Density of states near the Fermi level and formation energy across crystals that contain scandium

This brief covers 7 crystals that contain scandium. The density of states near the Fermi level and formation energy in the table come from my rev-vdW-DF2 calculations in VASP 6.6.1.

```
crystal   structure  DOS within 0.2 eV of the Fermi level (states/eV per atom)  formation energy (eV/atom)
ScBN2          C2/m                                                        0.1                      -1.257
ScBN2          Cmm2                                                        0.2                      -0.651
ScInSbI       P-6m2                                                        0.9                      -0.520
ScBSb2         Pmma                                                        0.8                       0.244
ScBN2          Pmmn                                                        0.2                      -0.989
Sc2GeTe4        R3m                                                        0.2                      -0.873
ScGa2BN4      P-6m2                                                        0.2                       0.015
```

Of all entries, ScBSb2 shows the highest formation energy, 0.244 eV/atom. At the other end is ScBN2 (C2/m), with -1.257 eV/atom. Crystals with a higher density of states near the Fermi level mostly have a higher formation energy as well, though not in every case. Compare ScInSbI with ScBSb2: ScInSbI has the higher density of states near the Fermi level (0.9 states/eV per atom versus 0.8 states/eV per atom), but a formation energy (-0.520 eV/atom) that is lower than that of ScBSb2 (0.244 eV/atom).